Table of minimum direct gaps for crystals that contain carbon

Calculated values of minimum direct gaps for 17 crystals that contain carbon follow. Method: G0W0@LDA, program: ABINIT. Before the calculations, each structure was relaxed using PBE. Mean atomic mass comes from the formula, not from the calculations.

```
crystal    structure  mean atomic mass (u)  minimum direct gap (eV)
Y3C2I          P-3m1                  69.6                      0.7
Sc3C2I         P-3m1                  47.6                      1.2
SnC      zinc blende                  65.4                      1.2
SnC         wurtzite                  65.4                      1.4
SiPbC2         P-4m2                  64.8                      1.5
ZrCdSeC         P3m1                  73.7                      1.6
Ga2CS           P3m1                  45.9                      1.7
Cs2PdC2        P-3m1                  79.3                      2.4
SiSnC2         P-4m2                  42.7                      2.7
GeSiC2         P-4m2                  31.2                      2.7
Al2CS           P3m1                  24.5                      3.0
CaBe2CS         P3m1                  20.4                      3.3
SiC2            P3m1                  17.4                      3.9
BaC2          I4/mmm                  53.8                      4.3
CaC2          I4/mmm                  21.4                      4.4
SiC         wurtzite                  20.0                      5.0
SiC      zinc blende                  20.0                      5.7
```

As a rule, the entries with larger minimum direct gaps show lower mean atomic masses. Compare Cs2PdC2 with Sc3C2I: minimum direct gap 2.4 eV and 1.2 eV, mean atomic mass 79.3 u and 47.6 u. Here the larger minimum direct gap comes with the higher mean atomic mass. The same holds for BaC2 and GeSiC2. With 4.3 eV, BaC2 has a larger minimum direct gap than GeSiC2 at 2.7 eV, but its mean atomic mass of 53.8 u is higher than the value of 31.2 u found for GeSiC2. Of all entries, SiC (zinc blende) reaches the largest minimum direct gap (5.7 eV), while Y3C2I has the smallest (0.7 eV).